Let's start with the table. It holds the net spin moment per atom, elastic constant C11 and Young's modulus of 12 crystals that contain strontium, all computed with r2SCAN in the unnamed plane-wave code.

```
crystal             net moment per atom (μB)  C11 (GPa)  Young's modulus (GPa)
Sr3Ti2RuO9 (P-3m1)                     0.133        332                 272.77
Sr2FeRuO6 (Fm-3m)                      0.798        296                 236.91
Sr3Zr2RuO9 (P-3m1)                     0.133        278                 204.43
Sr2FeBiO6 (Fm-3m)                      0.496        253                 199.71
Sr2MgReO6 (Fm-3m)                      0.100        239                 195.84
SrMnSO6 (P312)                         0.333        293                 168.87
SrMnTeO6 (P312)                        0.333        245                 138.48
SrMnWO6 (P312)                         0.333        244                 129.73
Sr2LiRuO6 (I4/m)                       0.100        180                 101.79
SrVNiAs2 (I-4m2)                       0.232        139                  83.37
BaSrMn2F12 (R-3m)                      0.375         98                  73.09
SrMnF6 (Fm-3m)                         0.375        141                  53.10
```

Of all the crystals here, Sr3Ti2RuO9 has the highest Young's modulus, at 272.77 GPa, and SrMnF6 has the lowest, at 53.10 GPa. Roughly speaking, the crystals that have the higher elastic constant C11 are also the ones with the higher Young's modulus, though there are exceptions.

One pair that breaks the pattern is SrMnSO6 and Sr2FeBiO6. The elastic constant C11 of SrMnSO6 is 293 GPa and that of Sr2FeBiO6 is 253 GPa, yet the Young's modulus of SrMnSO6, 168.87 GPa, is lower than the 199.71 GPa of Sr2FeBiO6. The same thing happens with SrMnTeO6 and Sr2MgReO6. SrMnTeO6 has a higher elastic constant C11 than Sr2MgReO6 (245 GPa versus 239 GPa), and still its Young's modulus is lower, 138.48 GPa compared with 195.84 GPa. The 9 crystals that contain oxygen have a mean Young's modulus of 183.17 GPa. For the rest, the mean is 69.85 GPa.